# Crystals of space group P-43m: minimum direct gaps

The values in the table come from LDA calculations in FLEUR MaX-R8.1 and give the minimum direct gaps of 9 crystals of space group P-43m. We use crystal structures that were relaxed beforehand with PBE. We take the mean atomic mass directly from the formula rather than from the calculations.

```
crystal   mean atomic mass (u)  minimum direct gap (eV)
LiAg3Cl4                    59                      1.7
Al3GaP4                     34                      1.5
AlIn3P4                     62                      0.9
Cd4Te3Se                   114                      0.2
GeC7                        20                      2.5
Ga4AsP3                     56                      1.0
GaIn3P4                     67                      0.4
SiC7                        14                      2.8
SnC7                        25                      1.4
```

The minimum direct gap ranges from 0.2 eV for Cd4Te3Se to 2.8 eV for SiC7. Where the minimum direct gap is larger, the mean atomic mass is mostly lower. Compared with SnC7, LiAg3Cl4 has a larger minimum direct gap, 1.7 eV against 1.4 eV, but a mean atomic mass that is higher, 59 u against 25 u. The series SiC7 2.8 eV, GeC7 2.5 eV, SnC7 1.4 eV replaces one element by the next one down its group, and the minimum direct gap decreases at every step. The mean minimum direct gap is 2.2 eV among the 3 crystals that contain carbon and 0.9 eV among the others.